### Calculated volume per atom, formation energy and density of states near the Fermi level of crystals of space group P4/mmm

We calculate the volume per atom, formation energy and density of states near the Fermi level of 7 crystals of space group P4/mmm with r2SCAN in the unnamed code, and the table below gives the results. The column of mean atomic masses needs no calculation, since the formula fixes it.

```
crystal,volume per atom (Å³),formation energy (eV/atom),DOS within 0.2 eV of the Fermi level (states/eV per atom),mean atomic mass (u)
ZnCdCu2O4,10.5,-0.8576,0.5,46.1
Ca2TaBiO6,14.9,-2.3262,0.1,56.6
Ti2CuAg,15.4,0.0375,1.3,66.8
Cu2AgRu,13.5,0.3244,0.5,84.0
InAg6Sn,18.6,0.0062,0.3,110.1
La2CdCu,27.1,-0.2412,0.9,113.4
PtPbTeSe,24.8,-0.1477,0.4,152.2
```

- Crystals with a higher mean atomic mass mostly have a larger volume per atom as well.
- The tendency does not hold for Cu2AgRu and Ca2TaBiO6. Although Cu2AgRu has the higher mean atomic mass of the two, 84.0 u against 56.6 u, its volume per atom of 13.5 Å³ is smaller than the 14.9 Å³ of Ca2TaBiO6.
- The volume per atom ranges from 10.5 Å³ for ZnCdCu2O4 to 27.1 Å³ for La2CdCu.